Results for crystals that contain indium: band gap and effective electron mass

For 10 crystals that contain indium, the band gap and effective electron mass were calculated with r2SCAN+rVV10 using VASP, and the results are given below. Before these calculations, all structures had been relaxed with rev-vdW-DF2. The mean atomic mass is not a calculated result but follows from the formula.

| crystal | mean atomic mass (u) | band gap (eV) | electron mass (mₑ) |
|---|---|---|---|
| InB7N8 (Cmm2) | 18.91 | 2.83 | 0.73 |
| InB2N3 (P6_3/mcm) | 29.74 | 2.65 | 0.81 |
| Ga2InN3 (P6_3/mcm) | 49.38 | 1.00 | 0.15 |
| InPb2PO6 (Pmm2) | 65.62 | 1.72 | 0.32 |
| KInBrCl (Amm2) | 67.32 | 1.82 | 0.36 |
| NbInPb2O6 (Pmm2) | 71.81 | 2.68 | 0.45 |
| TaInPb2O6 (Pmm2) | 80.62 | 2.91 | 0.39 |
| In2SeS (P-6m2) | 85.17 | 0.88 | 0.14 |
| In2ICl (Amm2) | 98.00 | 1.17 | 0.26 |
| In2IBr (Amm2) | 109.11 | 1.31 | 0.24 |

Crystals with a larger band gap mostly have a larger effective electron mass as well, though not without exception. Compare TaInPb2O6 and InB2N3: the band gap is 2.91 eV for TaInPb2O6 and 2.65 eV for InB2N3, yet the effective electron mass of TaInPb2O6, 0.39 mₑ, is smaller than that of InB2N3, 0.81 mₑ. The 3 crystals that contain lead have a mean band gap of 2.44 eV, the others a mean of 1.67 eV. In band gap, InB2N3 and NbInPb2O6 are close, at 2.65 eV and 2.68 eV, yet in effective electron mass they are well apart, at 0.81 mₑ and 0.45 mₑ.